Table of maximum zone-centre phonon frequency without LO shift and mean nearest-neighbour distance for crystals of two elements

Each row gives one of 16 crystals of two elements. The columns hold the maximum zone-centre phonon frequency without LO shift and mean nearest-neighbour distance, as calculated with N12 in VASP.

| crystal | max. phonon at Γ, no LO shift (cm⁻¹) | mean nearest-neighbour distance (Å) |
|---|---|---|
| VO2 (rutile) | 693.50 | 1.90 |
| TaC (rock salt) | 593.30 | 2.20 |
| CaS2 (Immm) | 492.72 | 2.34 |
| CaO (rock salt) | 266.53 | 2.38 |
| VSe2 (rutile) | 326.34 | 2.39 |
| SrS2 (Immm) | 492.67 | 2.40 |
| BaS2 (Immm) | 492.31 | 2.44 |
| NbAs (I4_1md) | 283.89 | 2.58 |
| Cu3Pd (I4/mmm) | 231.51 | 2.59 |
| InAs (zinc blende) | 209.01 | 2.63 |
| CdSe (zinc blende) | 161.45 | 2.64 |
| GaSb (zinc blende) | 217.47 | 2.65 |
| Ta2Mo3 (I4/mmm) | 271.50 | 2.73 |
| Nb2Mo3 (I4/mmm) | 262.69 | 2.73 |
| Au3Pd (I4/mmm) | 169.58 | 2.85 |
| PbSe (rock salt) | 11.35 | 3.07 |

The largest mean nearest-neighbour distance here is 3.07 Å, for PbSe. The smallest is 1.90 Å, for VO2. Crystals with a higher maximum zone-centre phonon frequency without LO shift mostly have a smaller mean nearest-neighbour distance. The tendency has exceptions.

Compare Ta2Mo3 with InAs. The maximum zone-centre phonon frequency without LO shift of Ta2Mo3 is higher, at 271.50 cm⁻¹ versus 209.01 cm⁻¹. Its mean nearest-neighbour distance, at 2.73 Å versus 2.63 Å, is larger all the same. BaS2 too goes against the tendency when set beside CaO. It has the higher maximum zone-centre phonon frequency without LO shift of the two, 492.31 cm⁻¹ compared with 266.53 cm⁻¹ for CaO. Its mean nearest-neighbour distance, 2.44 Å, is larger than the 2.38 Å found for CaO. CaS2 2.34 Å, SrS2 2.40 Å, BaS2 2.44 Å: one element is replaced by the one below it in the same group. The mean nearest-neighbour distance goes up every time.